## Crystals that contain copper: net spin moments per atom

For 11 crystals that contain copper, the table gives the net spin moments per atom as calculated with PBE+U in VASP 6.6.1. The mean atomic mass comes from the formula alone, not from the calculations.

```
crystal              mean atomic mass (u)  net moment per atom (μB)
LiVCuO4 (Imma)                      26.49                     0.143
CsFeCuF6 (C2/c)                     40.70                     0.000
RbFeCu2F6 (Fm-3m)                   38.24                     0.500
Ti2CrCu6F18 (P-3m1)                 32.26                     0.148
Nb2MnCu2O8 (C2/c)                   38.14                     0.231
Sr4NiCuO6 (Cmcm)                    47.39                     0.000
ErYCu2 (Heusler)                    95.81                     0.755
MnCu6O4 (P4_2/nmc)                  45.47                     0.455
Al2CuO4 (spinel)                    25.93                     0.143
CoCuF3 (R-3c)                       35.89                     0.600
GdAl8Cu4 (I4/mmm)                   48.25                     0.000
```

Sorting by the net spin moment per atom does not give any clear pattern in the mean atomic mass.